### Bulk modulus and elastic constant C33 of crystals that contain tellurium

Each of the 10 crystals that contain tellurium in the table was calculated with PBE in VASP, and the columns give the bulk modulus and elastic constant C33 that came out.

| crystal | structure | bulk modulus (GPa) | C33 (GPa) |
|---|---|---|---|
| ZnGaInTe4 | I-4 | 26.6 | 39.94 |
| Cd2HgTe3 | I-4m2 | 34.8 | 44.44 |
| MgCd2Te3 | I-4m2 | 34.9 | 44.55 |
| Hg3TeS2 | I-4m2 | 44.5 | 53.00 |
| Mg2ZnHgTe4 | R3m | 35.7 | 63.71 |
| ZnCd2Te2Se | P3m1 | 40.5 | 73.49 |
| Hg3TeS2 | P3m1 | 43.3 | 74.53 |
| Zn5TeSe2S2 | I-4m2 | 58.6 | 79.23 |
| Cd3TeSe2 | P-3m1 | 55.6 | 86.11 |
| Zn4TeSeS2 | P3m1 | 57.4 | 114.11 |

Zn4TeSeS2 has the highest elastic constant C33 in the table, at 114.11 GPa, and ZnGaInTe4 has the lowest elastic constant C33, at 39.94 GPa. A higher bulk modulus is usually found in the crystals with a higher elastic constant C33, although not in every case. Compare ZnCd2Te2Se with Hg3TeS2 (I-4m2). Although ZnCd2Te2Se has a higher elastic constant C33 (73.49 GPa versus 53.00 GPa), its bulk modulus is lower (40.5 GPa versus 44.5 GPa).